This table gives the band gap and effective hole mass of 6 crystals of space group I-4. The values are results of calculations with mBJ in VASP 6.6.1. The geometries were not relaxed with the same method. They had been relaxed with PBE in advance.

```json
[
  {"crystal": "Zn2WMoO8", "band gap (eV)": 3.65, "hole mass (mₑ)": 3.48},
  {"crystal": "Hf5GeN8", "band gap (eV)": 2.88, "hole mass (mₑ)": 1.72},
  {"crystal": "Zr2HfSiO8", "band gap (eV)": 5.11, "hole mass (mₑ)": 2.50},
  {"crystal": "YNbSi2O8", "band gap (eV)": 3.40, "hole mass (mₑ)": 1.84},
  {"crystal": "SiGeS4", "band gap (eV)": 3.19, "hole mass (mₑ)": 1.64},
  {"crystal": "Ga5As4P", "band gap (eV)": 1.49, "hole mass (mₑ)": 0.19}
]
```

Crystals with a larger band gap tend to have a larger effective hole mass as well. The rule is not strict. Not every pair follows this. Zr2HfSiO8 has a band gap of 5.11 eV, and Zn2WMoO8 one of 3.65 eV. The effective hole mass of Zr2HfSiO8 is smaller, however, at 2.50 mₑ compared with 3.48 mₑ. Consider the 3 crystals that contain oxygen. Their mean band gap is 4.05 eV. The remaining crystals average 2.52 eV. At the top of the range lies Zr2HfSiO8, with a band gap of 5.11 eV. At the bottom lies Ga5As4P, with 1.49 eV.